Debye temperature and density of crystals that contain sulfur

Calculations with LDA in SIESTA 5.4.2 gave the Debye temperature and density of the 16 crystals that contain sulfur listed here.

| crystal | structure | elastic Debye temperature (K) | density (g/cm³) |
|---|---|---|---|
| Hg2SeS | P-4m2 | 135.44 | 7.9 |
| HgSnS2 | R-3m | 165.27 | 7.4 |
| CdHgSeS | I-4m2 | 160.92 | 6.7 |
| Cd2HgSeS2 | P3m1 | 172.67 | 6.2 |
| ZrS | WC type | 520.75 | 6.0 |
| Cd4TeSeS2 | I-42m | 187.95 | 5.5 |
| InS | Pnnm | 236.85 | 5.5 |
| Cd2SeS | P-4m2 | 198.94 | 5.4 |
| SnS | rock salt | 303.17 | 5.4 |
| Mg2ZnHgTe3S | Pmm2 | 180.52 | 5.3 |
| Ge2SeS | R-3m | 382.84 | 5.2 |
| Ge2SeS | P4/mmm | 382.78 | 5.2 |
| SnSO | Imma | 338.51 | 5.1 |
| NaCuS | P4/nmm | 385.25 | 4.2 |
| SrGeS3 | cubic perovskite | 341.82 | 4.0 |
| MgS | rock salt | 582.55 | 2.7 |

As a tendency, the Debye temperature was lower for crystals with a higher density. ZrS was an exception when compared with Mg2ZnHgTe3S. Its density was higher, 6.0 g/cm³ against 5.3 g/cm³, and yet its Debye temperature was higher, 520.75 K against 180.52 K. A similar density did not mean a similar Debye temperature: Mg2ZnHgTe3S and Ge2SeS (P4/mmm) had 5.3 g/cm³ and 5.2 g/cm³, yet 180.52 K and 382.78 K.

The calculations used LDA, which usually gives slightly smaller volumes than measured and hence slightly higher densities.